Below are 8 crystals of space group Pmn2_1 with their minimum direct gap and effective electron mass, as calculated in GPAW 26.7.0 with LDA. We relaxed the structures with rev-vdW-DF2 first and then ran the calculations on them.

| crystal | minimum direct gap (eV) | electron mass (mₑ) |
|---|---|---|
| GeSnPI | 0.932 | 0.257 |
| Ge2IN | 0.946 | 0.325 |
| GePbPBr | 0.957 | 0.326 |
| GeSnPCl | 1.180 | 0.354 |
| SiSnS2F2 | 1.672 | 0.975 |
| SiPbS2F2 | 2.084 | 1.895 |
| WMoO6 | 2.122 | 0.752 |
| SrSiS2F2 | 2.545 | 0.510 |

- On the whole, the minimum direct gap and the effective electron mass go up together: a larger minimum direct gap tends to come with a larger effective electron mass.
- SrSiS2F2 and SiSnS2F2 do not follow this. The minimum direct gap of SrSiS2F2 is larger (2.545 eV versus 1.672 eV), but its effective electron mass of 0.510 mₑ is smaller than the 0.975 mₑ of SiSnS2F2.
- The 4 crystals that contain germanium have a mean minimum direct gap of 1.004 eV, the others one of 2.106 eV.